# Computed bulk modulus, longitudinal speed of sound, transverse speed of sound and density for a set of crystals of two elements

The table lists 8 crystals of two elements with their bulk modulus, longitudinal speed of sound, transverse speed of sound and density, calculated with rVV10 in the unnamed code.

```
crystal  structure  bulk modulus (GPa)  longitudinal speed of sound (km/s)  transverse speed of sound (km/s)  density (g/cm³)
ThN      rock salt                 173                                 5.0                               2.8            11.51
ZrTe2         Pa-3                  63                                 3.9                               1.9             6.13
ZrSe2     I4_1/amd                  45                                 4.1                               2.4             5.10
GeS            R3m                  41                                 4.3                               2.5             3.98
GeSe           R3m                  38                                 3.6                               2.1             5.10
GeTe           R3m                  33                                 3.3                               1.9             5.66
TeSe            C2                  27                                 2.9                               1.6             5.54
SnO           Pnma                  20                                 2.5                               1.4             5.65
```

Of all entries, the bulk modulus is highest for ThN, at 173 GPa, and lowest for SnO, at 20 GPa. The longitudinal speed of sound and the bulk modulus tend to increase together. Against the tendency, the bulk modulus of GeS is lower than that of ZrTe2 (41 GPa against 63 GPa), although GeS has the higher longitudinal speed of sound (4.3 km/s against 3.9 km/s). A steady fall in the bulk modulus is found down the group in GeS 41 GPa, GeSe 38 GPa, GeTe 33 GPa.